The table that follows reports the formation energy, density and volume per atom of 13 crystals of space group R3m that contain oxygen, each calculated with SCAN in VASP 6.6.1.

| crystal | formation energy (eV/atom) | density (g/cm³) | volume per atom (Å³) |
|---|---|---|---|
| NaSiNO | -0.701 | 2.10 | 16.0 |
| NaGeNO | -0.286 | 3.05 | 17.1 |
| GaInO3 | -1.632 | 6.39 | 12.1 |
| AlGaO3 | -2.717 | 5.07 | 9.5 |
| ZrAlAg2BO6 | -2.189 | 5.21 | 12.8 |
| NaPCO | -0.590 | 1.73 | 19.7 |
| K2IBrO6 | -0.955 | 3.73 | 17.0 |
| ScGaO3 | -2.707 | 4.67 | 11.6 |
| NaAsCO | -0.433 | 1.79 | 29.1 |
| LuGaO3 | -2.536 | 7.73 | 12.6 |
| K2ZrAlBO6 | -2.870 | 3.31 | 13.8 |
| CsClO3 | -0.904 | 3.77 | 19.0 |
| NaCNO | -1.090 | 2.00 | 13.5 |

Of all the entries, NaAsCO reaches the largest volume per atom, 29.1 Å³, whereas AlGaO3 shows the smallest, 9.5 Å³. In general, the formation energy is higher where the volume per atom is larger, although the trend is not strict.

An exception is K2ZrAlBO6: its volume per atom is larger than that of GaInO3 (13.8 Å³ against 12.1 Å³), yet its formation energy is lower (-2.870 eV/atom against -1.632 eV/atom). In the series NaCNO 13.5 Å³, NaSiNO 16.0 Å³, NaGeNO 17.1 Å³, where one element is replaced by the next one down its group, the volume per atom rises at each step. The mean volume per atom is 20.8 Å³ among the 3 crystals that contain carbon and 14.2 Å³ among the rest.